This table collects 14 crystals of space group P3m1. Their shear modulus, effective electron mass, elastic constant C33 and elastic constant C13 were calculated with GPAW 26.7.0 at the PBE+D3(BJ) level.

```
crystal	shear modulus (GPa)	electron mass (mₑ)	C33 (GPa)	C13 (GPa)
ZrPCl	22	1.140	42	9.2
LaGaTe3	14	0.637	45	23.6
Be2PI	26	0.481	47	5.2
HfAsI	24	0.476	48	9.1
Be2AsI	23	0.398	43	5.2
HfSnSe3S	24	0.394	39	11.8
LaInTe3	11	0.393	37	24.5
Al3AsP2	45	0.324	161	44.0
Al3As2P	42	0.322	152	40.9
LaAlTe3	14	0.172	42	18.4
GaInS2	19	0.161	38	12.8
Ga3InSe3S	19	0.119	36	11.9
GaIn3Se4	16	0.076	37	13.2
GaIn3TeSe3	15	0.068	39	12.4
```

On the whole, shear modulus and elastic constant C33 rise together here: a higher shear modulus usually comes with a higher elastic constant C33. The trend does not hold for HfSnSe3S and LaGaTe3. HfSnSe3S has a higher shear modulus than LaGaTe3 (24 GPa and 14 GPa). Its elastic constant C33 of 39 GPa is still lower than the 45 GPa of LaGaTe3. At the upper end of the shear modulus range is Al3AsP2, with 45 GPa. At the lower end is LaInTe3, with 11 GPa. Averaged over the 4 crystals that contain phosphorus, the shear modulus is 34 GPa. For the remaining crystals it is 18 GPa.